Table of transverse speed of sound, elastic constant C11, Poisson's ratio and product of resistivity and mean free path for crystals of three elements

The table lists transverse speed of sound, elastic constant C11, Poisson's ratio and product of resistivity and mean free path for 7 crystals of three elements. All values are calculated with r2SCAN in the unnamed code.

```
crystal	structure	transverse speed of sound (km/s)	C11 (GPa)	Poisson's ratio	resistivity × mean free path (×10⁻¹⁶ Ω m²)
NaZnGe	P4/nmm	2.2	63	0.271	16.860
ZrTaSi2	R-3m	2.9	223	0.301	13.490
Ti2RuMo	P4/mmm	3.1	334	0.327	6.943
AgPt2Ru	P3m1	2.0	375	0.362	7.756
CoPtSi	half-Heusler	2.7	386	0.332	8.823
NbWMo2	Heusler	3.1	476	0.305	7.504
Ta2NbN3	P-6	4.0	546	0.246	35.150
```

Mostly, a crystal with a higher Poisson's ratio has a smaller product of resistivity and mean free path. AgPt2Ru and Ti2RuMo go against this. AgPt2Ru has the higher Poisson's ratio (0.362 against 0.327) but a larger product of resistivity and mean free path (7.756 ×10⁻¹⁶ Ω m² against 6.943 ×10⁻¹⁶ Ω m²). Likewise, CoPtSi has a higher Poisson's ratio than NbWMo2 (0.332 against 0.305) but a larger product of resistivity and mean free path (8.823 ×10⁻¹⁶ Ω m² against 7.504 ×10⁻¹⁶ Ω m²).